### Calculated values of density and mean nearest-neighbour distance: crystals of space group P2_1/m

Listed here are 14 crystals of space group P2_1/m together with their density and mean nearest-neighbour distance, as calculated in MACE at the MACE-MPA-0 level. Unlike the other columns, the mean atomic mass is fixed by the formula and was not calculated.

| crystal | density (g/cm³) | mean atomic mass (u) | mean nearest-neighbour distance (Å) |
|---|---|---|---|
| Li4H3BrO3 | 1.851 | 14.43 | 1.48 |
| Na2SnPCO7 | 3.098 | 26.64 | 1.65 |
| ZrHfO4 | 7.642 | 55.62 | 2.08 |
| Ni3PdSiGe | 8.608 | 63.87 | 2.36 |
| Si7Sn | 2.970 | 39.41 | 2.40 |
| NiPdGe2 | 8.506 | 77.59 | 2.42 |
| PtIrSiGe | 12.995 | 122.00 | 2.45 |
| PdPtSiGe | 10.580 | 100.55 | 2.47 |
| HfTi3Si4 | 5.859 | 54.30 | 2.49 |
| Ge3Sn | 5.296 | 84.15 | 2.55 |
| ZrHfS4 | 5.353 | 66.33 | 2.58 |
| NbWSi4 | 7.705 | 64.85 | 2.62 |
| Pd3Ir | 14.122 | 127.87 | 2.71 |
| ZrHfSe4 | 6.855 | 97.60 | 2.71 |

For ZrHfO4 2.08 Å, ZrHfS4 2.58 Å, ZrHfSe4 2.71 Å, which differ only in one element taken from successive rows of the same group, the mean nearest-neighbour distance rises each time. There is a broad tendency for the mean atomic mass and the mean nearest-neighbour distance to rise together, with some exceptions. The tendency does not hold for PtIrSiGe and NbWSi4. Although PtIrSiGe has a higher mean atomic mass (122.00 u, against 64.85 u for NbWSi4), its mean nearest-neighbour distance of 2.45 Å is smaller than the 2.62 Å of NbWSi4.